### Table of band gap, density and mean nearest-neighbour distance for crystals that contain bromine

The table lists the band gap, density and mean nearest-neighbour distance of 8 crystals that contain bromine, calculated with PBEsol in the unnamed code. We take the mean atomic mass from the formula. It is not a calculation result.

| crystal | structure | mean atomic mass (u) | band gap (eV) | density (g/cm³) | mean nearest-neighbour distance (Å) |
|---|---|---|---|---|---|
| Cs4Sn4Br5Cl7 | Pm | 82.7 | 2.73 | 4.155 | 2.88 |
| Cs2GePbIBr5 | I4mm | 107.2 | 0.86 | 4.724 | 3.01 |
| TiBr2 | fluorite | 69.2 | 0.74 | 4.989 | 2.82 |
| CsGeBr3 | R3m | 89.1 | 0.47 | 4.476 | 2.87 |
| Cs2AuSbBr6 | P4/mmm | 106.4 | 0.00 | 5.153 | 2.94 |
| Ni2SbBr | P-4m2 | 79.8 | 0.00 | 6.682 | 2.42 |
| SrHgBr3 | R3c | 105.6 | 0.00 | 5.110 | 2.99 |
| RbNaCuBr4 | I-4m2 | 70.2 | 0.00 | 3.296 | 2.62 |

The mean atomic mass and the mean nearest-neighbour distance mostly increase together across the table. The trend fails for Ni2SbBr against TiBr2: Ni2SbBr leads in mean atomic mass (79.8 u against 69.2 u), but its mean nearest-neighbour distance is smaller (2.42 Å against 2.82 Å). At 3.01 Å, the mean nearest-neighbour distance of Cs2GePbIBr5 is the largest in the set. Ni2SbBr has the smallest, 2.42 Å.